Maximum zone-centre phonon frequency without LO shift, elastic constant C44, volume per atom and elastic constant C33 of crystals that contain phosphorus

The table below gives the maximum zone-centre phonon frequency without LO shift, elastic constant C44, volume per atom and elastic constant C33 of 8 crystals that contain phosphorus. All values come from PET-OMat-S calculations carried out in UPET 0.3.1.

```
crystal     structure  max. phonon at Γ, no LO shift (cm⁻¹)  C44 (GPa)  volume per atom (Å³)  C33 (GPa)
B4PN3            P3m1                                1104.8        218                 7.188      721.8
Eu3BiP          P-6m2                                 230.1          9                39.957       57.4
CrFePt2P2       P-62m                                 411.0         42                14.116      144.5
Al3PN2          I-4m2                                 618.4        102                13.418      184.5
Ba2Pd4As3P       P4mm                                 269.0         22                22.367       73.2
InBP2            P3m1                                 679.5         45                18.116      225.5
K4SnP2           R-3m                                 265.9          7                38.067       19.6
Al2In4P3N3       P3m1                                 703.6         28                19.049      168.3
```

- As a rule, though not without exception, the crystals with the higher elastic constant C33 also show the higher maximum zone-centre phonon frequency without LO shift.
- Compare Eu3BiP with K4SnP2. The elastic constant C33 of Eu3BiP is higher (57.4 GPa against 19.6 GPa), while its maximum zone-centre phonon frequency without LO shift is lower (230.1 cm⁻¹ against 265.9 cm⁻¹).
- The mean maximum zone-centre phonon frequency without LO shift is 808.9 cm⁻¹ among the 3 crystals that contain nitrogen and 371.1 cm⁻¹ among the others.

The calculations say nothing about whether all of these crystals can be made. Some of them are purely hypothetical.